The table lists 12 crystals that contain oxygen together with their band gaps, as calculated with PBE in CP2K. Before these calculations, we relaxed all structures with r2SCAN. The mean atomic mass is not a calculated result. It follows directly from the formula.

```
crystal              mean atomic mass (u)  band gap (eV)
Si2SnO6 (C2/c)                         30           3.23
ZrSiO4 (P2_1/c)                        31           2.57
K2SeOF4 (Cmcm)                         31           5.17
ZrTiO4 (R-3m)                          34           1.54
Zn2GeSnO6 (C2/m)                       42           1.54
GeSnO4 (I4_1/a)                        43           1.29
TiWO5 (I4mm)                           45           0.66
BaTi2PbO6 (Amm2)                       54           2.23
WSnO5 (I4mm)                           55           2.08
ZrHfO4 (Pmn2_1)                        56           3.73
Cs3TaO8 (I-42m)                        59           3.17
Hf2TiPb3O9 (P4/mmm)                    78           1.75
```

The band gap and the mean atomic mass don't seem to be connected in any clear way here.